## Crystals of three elements: basal-plane Drude plasma energy, density of states near the Fermi level and minimum optical phonon frequency

The table gives basal-plane Drude plasma energy, density of states near the Fermi level and minimum optical phonon frequency of 7 crystals of three elements. These are calculated values, obtained with PBEsol in VASP.

```
crystal            basal-plane Drude plasma energy (eV)  DOS within 0.2 eV of the Fermi level (states/eV per atom)  min. optical phonon at Γ (cm⁻¹)
HfTi2C3 (I4/mmm)                                   2.81                                                        0.1                           179.80
Hf3C2N (P-3m1)                                     5.92                                                        0.2                           105.90
CuAgSn2 (P3m1)                                     8.42                                                        0.4                            31.63
HfW2C3 (P-3m1)                                     5.83                                                        0.4                            73.57
TaW2Mo3 (P4/mmm)                                   7.36                                                        0.5                            95.07
NiPtRu2 (P-6m2)                                    6.22                                                        1.2                           110.96
Ti2TaMo3 (P4/mmm)                                  7.56                                                        1.5                            47.98
```

The minimum optical phonon frequency ranges from 31.63 cm⁻¹ for CuAgSn2 to 179.80 cm⁻¹ for HfTi2C3. In most cases, a higher basal-plane Drude plasma energy goes with a lower minimum optical phonon frequency. NiPtRu2 and HfW2C3 go against this. NiPtRu2 has the higher basal-plane Drude plasma energy (6.22 eV against 5.83 eV), yet its minimum optical phonon frequency is higher: 110.96 cm⁻¹ against 73.57 cm⁻¹. The 3 crystals that contain carbon have a mean minimum optical phonon frequency of 119.76 cm⁻¹. The others average 71.41 cm⁻¹.